## A table of surface energy, minimum direct gap and mean nearest-neighbour distance for films with (11-20) faces

The table below collects the surface energy, minimum direct gap and mean nearest-neighbour distance of 14 films with (11-20) faces, all of them calculated with PBE in VASP.

| crystal | crystal structure | film | surface energy (J/m²) | minimum direct gap (eV) | mean nearest-neighbour distance (Å) |
|---|---|---|---|---|---|
| SnPb4S5(11-20) | R-3m | 4.2 Å | 0.2 | 1.6 | 2.7023 |
| Li4BrCl3(11-20) | R-3m | 3.7 Å | 0.2 | 4.9 | 2.3113 |
| ZnCdHgS3(11-20) | P3m1 | 8.2 Å | 0.2 | 1.4 | 2.4113 |
| Zn5Se4S(11-20) | R3m | 4.0 Å | 0.2 | 2.5 | 2.3620 |
| Mg2ZnHgTe4(11-20) | R3m | 6.9 Å | 0.2 | 1.6 | 2.7308 |
| GaInSbP(11-20) | P3m1 | 6.4 Å | 0.3 | 0.7 | 2.5238 |
| MgTe(11-20) | wurtzite | 9.2 Å | 0.3 | 2.7 | 2.7600 |
| Cd5Se2S3(11-20) | R3m | 8.5 Å | 0.3 | 1.5 | 2.5386 |
| CaGa2As2(11-20) | R-3m | 4.0 Å | 0.5 | 1.1 | 2.5362 |
| Al4SbAs2P(11-20) | P3m1 | 6.1 Å | 0.6 | 0.7 | 2.4440 |
| GaCuO2(11-20) | P6_3/mmc | 6.0 Å | 0.8 | 0.7 | 1.8683 |
| B2SbAs(11-20) | R3m | 7.2 Å | 1.1 | 0.8 | 2.1017 |
| Mg2ZnCdO4(11-20) | R3m | 4.7 Å | 1.3 | 1.2 | 1.9603 |
| GaInN2(11-20) | R3m | 5.1 Å | 1.3 | 0.6 | 1.9523 |

Comparing the surface energy with the minimum direct gap, one finds that a higher surface energy goes with a smaller minimum direct gap in most of the table. Compare MgTe(11-20) and ZnCdHgS3(11-20). Although the surface energy of MgTe(11-20) is higher (0.3 J/m² against 0.2 J/m²), its minimum direct gap (2.7 eV) is larger than the 1.4 eV of ZnCdHgS3(11-20). Averaged over the 4 crystals that contain gallium, the minimum direct gap comes to 0.8 eV, compared with 1.9 eV for the remainder.